## Crystals that contain sodium: maximum zone-centre phonon frequency without LO shift, minimum optical phonon frequency and volume per atom

All values in the table are calculated results: the maximum zone-centre phonon frequency without LO shift, minimum optical phonon frequency and volume per atom of 12 crystals that contain sodium, obtained with PBE in Quantum ESPRESSO.

| crystal | max. phonon at Γ, no LO shift (cm⁻¹) | min. optical phonon at Γ (cm⁻¹) | volume per atom (Å³) |
|---|---|---|---|
| NaMgBO3 (C2/c) | 1222.84 | 63.5 | 10.3 |
| KNaNbSbO6 (F-43m) | 844.29 | −41.4 | 12.7 |
| NaH2N (Fddd) | 3420.84 | −29.8 | 12.8 |
| K2NaAlF6 (Fm-3m) | 551.90 | 38.4 | 14.1 |
| KNaO (half-Heusler) | 236.37 | 159.0 | 19.0 |
| CsNaF2 (R-3m) | 253.94 | 71.2 | 20.1 |
| KNaLi2Se2 (P4mm) | 376.59 | 75.9 | 22.9 |
| Na3As (Fm-3m) | 173.95 | 86.2 | 23.1 |
| NaLiNb2Se6 (R3) | 269.68 | 38.9 | 24.0 |
| NaHg2 (P6/mmm) | 109.46 | 19.1 | 25.8 |
| NaPb3 (Cu3Au type) | 134.13 | 46.2 | 30.2 |
| Cs2NaInCl6 (Fm-3m) | 267.21 | 21.9 | 31.1 |

When we compare the maximum zone-centre phonon frequency without LO shift with the volume per atom, we see that a higher maximum zone-centre phonon frequency without LO shift usually comes with a smaller volume per atom. One case that goes against this is NaLiNb2Se6 compared with KNaO. With a maximum zone-centre phonon frequency without LO shift of 269.68 cm⁻¹ against 236.37 cm⁻¹, NaLiNb2Se6 has the higher maximum zone-centre phonon frequency without LO shift, but its volume per atom of 24.0 Å³ is larger than the 19.0 Å³ of KNaO.

Cs2NaInCl6 compared with Na3As does not follow the tendency either. With 267.21 cm⁻¹ against 173.95 cm⁻¹, Cs2NaInCl6 has the higher maximum zone-centre phonon frequency without LO shift, yet Cs2NaInCl6 has a volume per atom of 31.1 Å³, which is larger than the 23.1 Å³ we got for Na3As. On average, the volume per atom is 14.0 Å³ for the 3 crystals that contain oxygen and 22.7 Å³ for the rest. The volume per atom ranges from 10.3 Å³ for NaMgBO3 up to 31.1 Å³ for Cs2NaInCl6.

Because PBE tends to make volumes slightly too large, the densities it gives are usually slightly too low. Some frequencies in the table are negative. That is the usual way of listing imaginary frequencies, and it tells us the structure is not stable in this form.